For 11 crystals that contain titanium, density of states near the Fermi level and formation energy were calculated with PBEsol using Quantum ESPRESSO and are tabulated below.

| crystal | structure | DOS within 0.2 eV of the Fermi level (states/eV per atom) | formation energy (eV/atom) |
|---|---|---|---|
| BaSrTiNbO6 | P4mm | 0.20 | −3.12 |
| TiWSi4 | F222 | 0.33 | −0.54 |
| HfTi2N3 | P-3m1 | 0.35 | −1.93 |
| TiSi2 | Fddd | 0.36 | −0.67 |
| TiNbN2 | I4_1/amd | 0.45 | −1.59 |
| Ti2TaAl5 | Pmm2 | 0.47 | −0.36 |
| Li2TiNiS4 | P2/m | 0.48 | −1.10 |
| TiMo6 | Fmmm | 0.72 | −0.04 |
| TiWSiC | R3m | 0.75 | −0.42 |
| Ti3Pb | P6_3/mmc | 1.11 | −0.11 |
| Ti2W | Cmmm | 1.60 | 0.02 |

The density of states near the Fermi level ranges from 0.20 states/eV per atom for BaSrTiNbO6 to 1.60 states/eV per atom for Ti2W. Where the density of states near the Fermi level is higher, the formation energy is mostly higher as well. TiNbN2 is an exception: its density of states near the Fermi level is higher than that of TiWSi4 (0.45 states/eV per atom against 0.33 states/eV per atom), yet its formation energy is lower (−1.59 eV/atom against −0.54 eV/atom).